## Point defects in crystals that contain mercury: calculated change in volume per atom, distance to the site's neighbours and maximum gap near the Fermi level

We calculate the change in volume per atom, distance to the site's neighbours and maximum gap near the Fermi level of 16 point defects in crystals that contain mercury with PBEsol, using VASP 6.6.1, and collect the results in the table below.

```
crystal	crystal structure	defect	change in volume (%)	mean distance to neighbours (Å)	max. gap near the Fermi level (eV)
Mg2Zn3HgS6	P3m1	Li-doped, cell of 36 atoms	-0.08	2.410	1.326
Li4HgP2	R-3m	Mg-doped, cell of 28 atoms	-0.59	2.699	0.218
Cu10Hg2Sb4S13	I-42m	Zn-doped, cell of 29 atoms	1.22	2.337	0.323
AgHgAsS3	Cc	25% Li	-4.34	2.492	0.996
ZnHgS2	R3m	Cu-doped, cell of 28 atoms	-1.23	2.298	0.334
HgCdTe2	P-4m2	Bi-doped, cell of 32 atoms	2.43	3.027	0.300
MgZn3Hg2Te6	Cm	8.33% As	-2.18	2.529	0.323
MgHgSe2	R3m	P-doped, cell of 28 atoms	-0.96	2.457	0.295
Zn3HgSe2S2	Amm2	12.5% Sb	2.11	2.583	0.437
Cd5HgS6	Pm	In-doped, cell of 24 atoms	1.41	2.517	0.531
MgCd2HgTe4	Cm	12.5% Cu	-2.26	2.576	0.493
Zn4HgTe5	I-4	Ga-doped, cell of 40 atoms	0.12	2.743	0.699
Na4HgP2	R-3m	Se-doped, cell of 28 atoms	-0.26	2.541	0.739
ZnHgSiSe4	I-4	Ge-doped, cell of 35 atoms	0.42	2.391	0.933
Zn3CdHgS5	R3m	11.1% Ga	1.64	2.364	0.363
Cd3HgS4	Amm2	Ag-doped, cell of 32 atoms	-0.98	2.473	0.527
```

The maximum gap near the Fermi level and the distance to the site's neighbours show no clear relation in this table. Bi-doped HgCdTe2 has the largest distance to the site's neighbours in the table, 3.027 Å, and Cu-doped ZnHgS2 has the smallest, 2.298 Å.